**Density and mean nearest-neighbour distance of crystals of three elements**

For 8 crystals of three elements, the density and mean nearest-neighbour distance were calculated with PET-OMat-S+D3(BJ) in UPET and are given in the table. Mean atomic mass comes from the formula alone, not from the calculations.

```
crystal   structure  density (g/cm³)  mean atomic mass (u)  mean nearest-neighbour distance (Å)
CaSi2O5        C2/c            3.611                  22.0                                 1.74
SiPbC2       P6_3mc            7.664                  64.8                                 1.97
Na4TeO5         P-1            4.088                  30.0                                 2.09
Ga2In3P5         C2            4.566                  63.9                                 2.42
Zr2HfSe6      P-31m            6.326                  92.8                                 2.67
La2Se2S       P-6m2            4.581                  93.6                                 2.89
Sb4Te5Se       P2/m            6.478                 120.4                                 3.00
BiSb3Te6       R-3m            6.838                 134.0                                 3.04
```

As a rule, a higher density goes with a higher mean atomic mass, though not in every case. SiPbC2 goes against this: its density is higher than that of La2Se2S (7.664 g/cm³ against 4.581 g/cm³), yet its mean atomic mass is lower (64.8 u against 93.6 u). Why is La2Se2S less dense than SiPbC2 despite heavier atoms? Its volume per atom is larger (33.91 Å³ against 14.05 Å³), and this accounts for the difference. Of all entries, SiPbC2 has the highest density, at 7.664 g/cm³, and CaSi2O5 the lowest, at 3.611 g/cm³.